This table holds calculated values of the change in volume per atom, density of states near the Fermi level and distance to the site's neighbours for 6 cobalt-doped crystals that contain platinum. All calculations used r2SCAN and were run in VASP.

```
crystal	crystal structure	defect	change in volume (%)	DOS within 0.4 eV of the Fermi level (states/eV per atom)	mean distance to neighbours (Å)
PtIr7	Cmmm	Co-doped, cell of 32 atoms	-0.8	0.960	2.69
AuPt3	Cu3Au type	Co-doped, cell of 32 atoms	-1.1	0.957	2.75
Al2Pt	antifluorite	Co-doped, cell of 24 atoms	-1.8	0.413	2.43
PtSb2	Pa-3	Co-doped, cell of 24 atoms	-1.5	0.266	2.58
Al3NiPt	P3m1	Co-doped, cell of 30 atoms	-1.5	0.247	2.54
NiPtSi2	P4mm	Co-doped, cell of 32 atoms	-1.9	0.224	2.35
```

The distance to the site's neighbours and the change in volume per atom broadly follow each other in this table: where one is larger, the other is mostly larger. An example that does not fit is Co-doped AuPt3, whose distance to the site's neighbours (2.75 Å) is larger than that of Co-doped PtIr7 (2.69 Å), although its change in volume per atom (-1.1 %) is smaller than that of Co-doped PtIr7 (-0.8 %). The distance to the site's neighbours ranges from 2.35 Å for Co-doped NiPtSi2 to 2.75 Å for Co-doped AuPt3.